Table of elastic constant C11 and formation energy for crystals of space group R-3m

Here are 14 crystals of space group R-3m. For each I give the elastic constant C11 and formation energy as I calculated them at the PET-OMat-S level with UPET.

```
crystal     C11 (GPa)  formation energy (eV/atom)
ZnGeN2            407                       0.182
Hf5SiN8           386                      −1.446
Sc4InN5           377                      −1.508
Sc3In2N5          351                      −1.062
CoNi6Pt           321                       0.072
Ni3Pb2            148                       0.110
Al7Ag             110                      −0.012
In2TeN            104                       0.261
Li2ZnAg4Pb         93                      −0.168
Ni3Bi3S8           90                      −0.158
AuSbS2             87                       0.013
Cu2SbBr            85                      −0.016
Li4AsCl            54                      −1.002
HgPb3Se4           25                      −0.422
```

There is no pattern I can make out linking formation energy to elastic constant C11 for these crystals.